# Table of shear modulus, band gap and bulk modulus for crystals that contain oxygen

For each of 11 crystals that contain oxygen, the shear modulus, band gap and bulk modulus were calculated with PBEsol in VASP and entered in the table below.

<table>
<tr><th>crystal</th><th>shear modulus (GPa)</th><th>band gap (eV)</th><th>bulk modulus (GPa)</th></tr>
<tr><td>Li3BiO4 (I-42m)</td><td>24.36</td><td>1.4</td><td>60</td></tr>
<tr><td>NbAsO5 (P4/nmm)</td><td>53.50</td><td>3.3</td><td>105</td></tr>
<tr><td>AlInO2 (I4mm)</td><td>37.59</td><td>2.3</td><td>110</td></tr>
<tr><td>AgPO3 (R-3)</td><td>52.15</td><td>1.2</td><td>145</td></tr>
<tr><td>Sc2SnPbO6 (R3)</td><td>59.46</td><td>2.3</td><td>147</td></tr>
<tr><td>LiNbO3 (P4/mbm)</td><td>99.69</td><td>1.7</td><td>153</td></tr>
<tr><td>YO (rock salt)</td><td>90.32</td><td>0.0</td><td>157</td></tr>
<tr><td>NaNbO3 (cubic perovskite)</td><td>108.43</td><td>1.6</td><td>194</td></tr>
<tr><td>CrSnO4 (Cmmm)</td><td>95.56</td><td>0.0</td><td>212</td></tr>
<tr><td>Ir3RuO8 (Cmmm)</td><td>103.38</td><td>0.0</td><td>298</td></tr>
<tr><td>SiO2 (Pa-3)</td><td>227.59</td><td>4.4</td><td>331</td></tr>
</table>

Of the crystals in the table, SiO2 has the highest shear modulus, at 227.59 GPa, and Li3BiO4 the lowest, at 24.36 GPa. Sorting the table by bulk modulus shows the shear modulus increasing for the most part. The tendency fails for AlInO2 relative to NbAsO5: the bulk modulus is higher for AlInO2 (110 GPa, as against 105 GPa), whereas the shear modulus is lower (37.59 GPa, as against 53.50 GPa).